Maximum atomic spin moments of crystals of space group C2/m that contain oxygen from calculation

The following table gives calculated values of maximum atomic spin moments for 8 crystals of space group C2/m that contain oxygen. The calculations were carried out in VASP at the r2SCAN level. All calculations start from crystal structures that had been relaxed beforehand with PBE+U. The mean atomic mass in the table is not a result of the calculations but follows directly from the chemical formula. The calculations leave open whether each crystal can be made in practice, and some of them exist only on paper.

```
crystal       max. spin moment of an atom (μB)  mean atomic mass (u)
Li2Mn3CoO8                                 3.7                  26.1
Li3V2SbO6                                  2.5                  28.4
K2Ni2O3F2                                  1.8                  31.3
V3Fe3O8                                    4.0                  32.0
V3ZnCu2O8                                  1.2                  33.8
ZnNi4O5                                    1.6                  38.0
La2Cr2SiO9                                 2.3                  39.6
Sr2Cd3Ni7O14                               0.9                  44.1
```

A general tendency emerges from the data, in that a smaller maximum atomic spin moment is usually found in crystals with a higher mean atomic mass. An exception to the trend appears when V3Fe3O8 is compared with Li3V2SbO6. The mean atomic mass of V3Fe3O8, 32.0 u, is higher than that of Li3V2SbO6, 28.4 u, and still its maximum atomic spin moment is larger, 4.0 μB against 2.5 μB. If only the 3 crystals that contain nickel are considered, the average maximum atomic spin moment is 1.4 μB, whereas the other crystals give an average of 2.7 μB.